The table lists the density, formation energy and mean nearest-neighbour distance of 11 crystals that contain tin, calculated with PBEsol in VASP. Mean atomic mass is derived from the formula, not from the calculations.

```
crystal,density (g/cm³),mean atomic mass (u),formation energy (eV/atom),mean nearest-neighbour distance (Å)
Cd7Sn (P4/mmm),8.638,113.2,0.030,3.0892
Rb2SnI5Cl (I4mm),4.376,106.6,-1.134,3.0158
SnPb2Se3 (Cmcm),7.696,128.3,-0.500,2.9905
Sn3Se2S (Immm),5.937,91.0,-0.447,2.9140
Ge2SnTeSe2 (P-3m1),6.216,91.6,-0.250,2.8609
In2Au3Pd2Sn3 (P2/m),11.192,139.0,-0.182,2.7778
SrSn2PbSe6 (Imm2),5.992,100.6,-0.572,2.7642
CoAgSn8 (C222),7.960,111.6,-0.075,2.6833
Ge2SnSe3 (Cm),5.892,83.5,-0.296,2.6814
HfSiSnO6 (P2),3.889,46.8,-2.496,1.7602
GeSnC12 (R3m),5.166,24.0,0.843,1.6132
```

The extremes of mean nearest-neighbour distance are 3.0892 Å for Cd7Sn and 1.6132 Å for GeSnC12. Most crystals with a higher mean atomic mass also show a larger mean nearest-neighbour distance. Compare In2Au3Pd2Sn3 and Rb2SnI5Cl. The mean atomic mass is 139.0 u for In2Au3Pd2Sn3 and 106.6 u for Rb2SnI5Cl, and the mean nearest-neighbour distance is 2.7778 Å for In2Au3Pd2Sn3 and 3.0158 Å for Rb2SnI5Cl. The crystal with the higher mean atomic mass thus has the smaller mean nearest-neighbour distance, against the tendency.